Listed below are the band gaps of 12 crystals that contain oxygen, as calculated using MS2 and the VASP 6.6.1 code. Prior to these calculations, the geometries were relaxed with PBE. The mean atomic mass was obtained from the formula and not from the calculations.

| crystal | structure | mean atomic mass (u) | band gap (eV) |
|---|---|---|---|
| TiSiO4 | Cmmm | 23 | 1.456 |
| TiGeO3 | Amm2 | 34 | 2.284 |
| GeO2 | P6_222 | 35 | 3.330 |
| GeO2 | P4_32_12 | 35 | 3.602 |
| YScO3 | Pnma | 36 | 4.968 |
| ZrTiNbO6 | P3m1 | 36 | 0.000 |
| KScNb2O6 | P4/mmm | 37 | 0.000 |
| Ge2N2O | Cmc2_1 | 38 | 2.833 |
| HfTiO4 | P-4m2 | 48 | 2.746 |
| Fe2RuBiO6 | R3 | 52 | 0.000 |
| LuGaO3 | R32 | 59 | 3.254 |
| BaSn2PbO6 | Amm2 | 68 | 1.093 |

A comparison of the mean atomic mass with the band gap reveals no clear trend for the crystals listed.